Listed in this table are 10 films with (10-10) faces, together with their electron affinity, ionisation energy and band gap. All values were calculated with PBEsol+D3 using GPAW. Structural relaxation preceded these calculations and was carried out with PBEsol.

```
crystal,crystal structure,film,electron affinity (eV),ionisation energy (eV),band gap (eV)
InSb(10-10),wurtzite,15.9 Å,4.144,4.531,0.4
Ge(10-10),P6_3/mmc,"13.8 Å, H-capped",3.733,4.158,0.4
Al4SbAs3(10-10),–,"14 Å, Sb at the surface",3.849,4.500,0.7
Al4As3N(10-10),–,"14 Å, N at the surface",3.917,4.826,0.9
ZnO(10-10),–,"8 Å, O at the surface",4.875,5.860,1.0
AlInO3(10-10),P6_3/mmc,8.5 Å,4.481,5.860,1.4
AlAs(10-10),–,"14 Å, As at the surface",3.961,5.365,1.4
Al4As3P(10-10),–,"14 Å, P at the surface",3.994,5.502,1.5
MgSe(10-10),wurtzite,14.6 Å,3.699,6.244,2.5
Al5GaN6(10-10),P31m,14.1 Å,2.931,5.918,3.0
```

Crystals with a larger band gap tend, on the whole, to have a higher ionisation energy as well. An exception is found in AlAs(10-10) and ZnO(10-10). The band gap of AlAs(10-10) is larger (1.4 eV against 1.0 eV), but its ionisation energy, at 5.365 eV, is lower than that of ZnO(10-10), at 5.860 eV.